For 10 single layers, we calculated the mean nearest-neighbour distance and band gap with AM05 as implemented in SIESTA.

```
crystal,mean nearest-neighbour distance (Å),band gap (eV)
Zr2HfMoTe8,2.823,0.0
GaIn5Te4Se2,2.703,1.5
HfMoSnS6,2.457,0.3
TiCl3,2.406,0.0
ZnPbO2,2.096,2.1
Zn4GePb3O8,2.067,2.1
Zn2GePbO4,2.050,2.0
Zn4Ge3PbO8,2.025,1.9
Ti2GeO2,1.976,0.0
C,1.438,0.0
```

A mean band gap of 2.0 eV is found for the 4 crystals that contain lead, while the other crystals average 0.3 eV. The band gap does not follow the mean nearest-neighbour distance in any clear way here.